# Change in volume per atom and distance to the site's neighbours for a set of point defects in crystals that contain indium

We calculated the change in volume per atom and distance to the site's neighbours of 10 point defects in crystals that contain indium with PBE in CP2K 2026.2 and give the results in the table.

| crystal | crystal structure | defect | change in volume (%) | mean distance to neighbours (Å) |
|---|---|---|---|---|
| In5AsP4 | R3m | 25% Sn | 6.825 | 2.8869 |
| Al2GaInP4 | Pm | 25% Ge | 3.545 | 2.5251 |
| InN | wurtzite | 25% C, −1.5% biaxial strain in the (0001) plane | 1.952 | 2.2197 |
| In6PN5 | P3m1 | 16.7% Sn | 1.334 | 2.2065 |
| CsIn2Ag2As3 | P-4m2 | 12.5% Sn, −0.75% biaxial strain in the (001) plane | 1.255 | 3.0107 |
| GaInAs2 | P-4m2 | 25% Ge, +1.5% biaxial strain in the (001) plane | 1.092 | 2.5832 |
| AlInP2 | P3m1 | 11.1% Zn | -0.242 | 2.4315 |
| InTe | I4/mcm | 6.25% Se, +1% biaxial strain in the (001) plane | -0.633 | 2.6807 |
| In4Sb3As | Amm2 | 12.5% Cd | -0.753 | 2.7906 |
| Al2Ga2InP5 | Imm2 | 25% Si | -0.879 | 2.3179 |

Of the crystals in the table, In5AsP4 with 25% Sn has the largest change in volume per atom, 6.825 %, and Al2Ga2InP5 with 25% Si the smallest, -0.879 %. Sorted by change in volume per atom, the crystals show no clear pattern in their distances to the site's neighbours.